The table below lists the volume per atom, elastic constant C12 and elastic constant C33 of 11 crystals of space group R3m that contain sulfur, all calculated with PET-MAD-S 1.6+D3(BJ) in UPET.

\begin{tabular}{lrrr}
\hline
crystal & volume per atom (Å³) & C12 (GPa) & C33 (GPa) \\
\hline
ZnS & 19.30 & 58.6 & 145 \\
Zn2Hg2SeS3 & 23.15 & 46.7 & 114 \\
ZnAlPS & 19.73 & 50.4 & 155 \\
ZnHgSeS & 23.88 & 41.0 & 114 \\
Mg7Se3S4 & 23.83 & 44.8 & 87 \\
Zn3Be2SeS4 & 17.80 & 56.1 & 172 \\
Zn2CdHgS4 & 22.16 & 50.3 & 125 \\
InSbTe2S & 28.80 & 70.8 & 40 \\
GaAgTeS & 25.93 & 44.5 & 76 \\
Bi3SbS6 & 25.44 & 28.0 & 45 \\
MoS2 & 17.82 & 72.1 & 50 \\
\hline
\end{tabular}

- On the whole, the elastic constant C33 is lower where the volume per atom is larger.
- An exception is found in Zn2Hg2SeS3 and MoS2, where the crystal with the larger volume per atom, Zn2Hg2SeS3 (23.15 Å³ against 17.82 Å³), has the higher elastic constant C33, 114 GPa against 50 GPa.
- With 17.80 Å³ and 17.82 Å³, Zn3Be2SeS4 and MoS2 are close in volume per atom, yet their elastic constant C33 is 172 GPa and 50 GPa respectively.